Crystals of two elements and their mean nearest-neighbour distance, maximum zone-centre phonon frequency without LO shift and minimum optical phonon frequency

The mean nearest-neighbour distance, maximum zone-centre phonon frequency without LO shift and minimum optical phonon frequency of 14 crystals of two elements were calculated with PBE in CP2K 2026.2, and the results are collected in the following table.

```
crystal	structure	mean nearest-neighbour distance (Å)	max. phonon at Γ, no LO shift (cm⁻¹)	min. optical phonon at Γ (cm⁻¹)
Cd7Si	P4/mmm	3.133	127.03	40.2
AuPd	P4/mmm	2.862	181.10	118.8
ZrIr2	cubic Laves	2.774	247.76	-80.7
NbAl2	I4/mmm	2.745	319.83	216.0
PtMo	P4/mmm	2.732	184.83	129.2
TiMo2	I4/mmm	2.712	257.12	215.0
RuTe2	Pa-3	2.699	219.92	98.0
MnGa	P4/mmm	2.662	262.18	148.2
CoSb2	Pa-3	2.606	199.45	33.3
SiGe	Pmna	2.402	481.33	72.4
NiSi2	fluorite	2.360	316.25	300.9
In2O	Pn-3m	2.238	255.56	-87.4
MoN	NiAs type	2.187	553.28	126.9
TcO3	ReO3 type	1.885	627.23	281.0
```

A higher maximum zone-centre phonon frequency without LO shift is, for most entries, accompanied by a smaller mean nearest-neighbour distance. The trend does not hold for NbAl2 and CoSb2. Although the maximum zone-centre phonon frequency without LO shift of NbAl2, 319.83 cm⁻¹, is higher than that of CoSb2, 199.45 cm⁻¹, the mean nearest-neighbour distance of NbAl2 (2.745 Å) is larger than that of CoSb2 (2.606 Å). Cd7Si and TcO3 mark the two ends of the mean nearest-neighbour distance range, at 3.133 Å and 1.885 Å respectively.

By the convention used in the table, an imaginary phonon frequency appears as a negative number. A structure with such a frequency is not stable in the form considered.